### Effective electron mass, effective hole mass and mean nearest-neighbour distance for crystals that contain arsenic

The data cover 13 crystals that contain arsenic. Their effective electron mass, effective hole mass and mean nearest-neighbour distance were computed in VASP 6.6.1 at the revTPSS level. The mean atomic mass follows directly from the formula of each crystal.

| crystal | structure | mean atomic mass (u) | electron mass (mₑ) | hole mass (mₑ) | mean nearest-neighbour distance (Å) |
|---|---|---|---|---|---|
| Sr3SbAs | Pm-3m | 92 | 0.05 | 0.10 | 3.154 |
| Mg3As2 | P-3m1 | 45 | 0.31 | 0.20 | 2.673 |
| CaZn2As2 | P-3m1 | 64 | 0.19 | 0.16 | 2.607 |
| Al3Sb2As | P3m1 | 67 | 0.12 | 0.21 | 2.568 |
| Al2SbAs | R3m | 63 | 0.12 | 0.22 | 2.521 |
| Nb4Fe4Sb3As | P-43m | 86 | 0.28 | 1.11 | 2.518 |
| Nb2Fe2SbAs | P-4m2 | 82 | 0.28 | 0.99 | 2.498 |
| Ga4InAs5 | I-4 | 77 | 0.03 | 0.07 | 2.476 |
| Nb4Fe4SbAs3 | P-43m | 78 | 0.29 | 0.94 | 2.466 |
| GaAlAs2 | R3m | 62 | 0.07 | 0.17 | 2.457 |
| AlGa4As5 | I-4 | 68 | 0.06 | 0.13 | 2.456 |
| Ga6In2SbAsP6 | P1 | 64 | 0.08 | 0.15 | 2.402 |
| Al3AsP2 | P3m1 | 36 | 0.31 | 0.33 | 2.386 |

- The effective hole mass ranges from 0.07 mₑ for Ga4InAs5 to 1.11 mₑ for Nb4Fe4Sb3As.
- Crystals with a larger effective electron mass mostly have a larger effective hole mass as well. This is a tendency, and exceptions occur.
- Against the trend, the effective hole mass of Mg3As2 is smaller than that of Nb4Fe4Sb3As, at 0.20 mₑ against 1.11 mₑ. This holds although the effective electron mass of Mg3As2 is larger, at 0.31 mₑ against 0.28 mₑ.
- Al3AsP2 is a further exception. Its effective electron mass is larger than that of Nb2Fe2SbAs, at 0.31 mₑ against 0.28 mₑ. Its effective hole mass is nevertheless smaller, at 0.33 mₑ against 0.99 mₑ.